A table of electron affinity and band gap for single layers

Take 10 single layers. Their electron affinity and band gap were worked out with r2SCAN in GPAW, and that is what the table shows.

| crystal | electron affinity (eV) | band gap (eV) |
|---|---|---|
| MgBr2 | 2.49 | 5.12 |
| CaMg4ZnCl12 | 2.88 | 5.57 |
| SnBi2Te4 | 4.28 | 0.99 |
| ZnPbCl6 | 6.21 | 2.15 |
| Cr2AsPS8 | 5.38 | 0.85 |
| CrPS4 | 4.73 | 1.43 |
| MnCl2 | 3.93 | 2.87 |
| SbAsO4 | 2.68 | 4.31 |
| Ga2InTe3 | 3.74 | 1.80 |
| ZrHf3S8 | 5.15 | 1.62 |

If you run down the column, ZnPbCl6 has the largest electron affinity at 6.21 eV, and MgBr2 has the smallest at 2.49 eV. On the whole, the larger the band gap, the smaller the electron affinity, as a rule rather than without fail. The tendency does not hold for every pair. ZnPbCl6 has the larger band gap (2.15 eV against 0.99 eV for SnBi2Te4), yet its electron affinity of 6.21 eV is larger than that of SnBi2Te4, at 4.28 eV.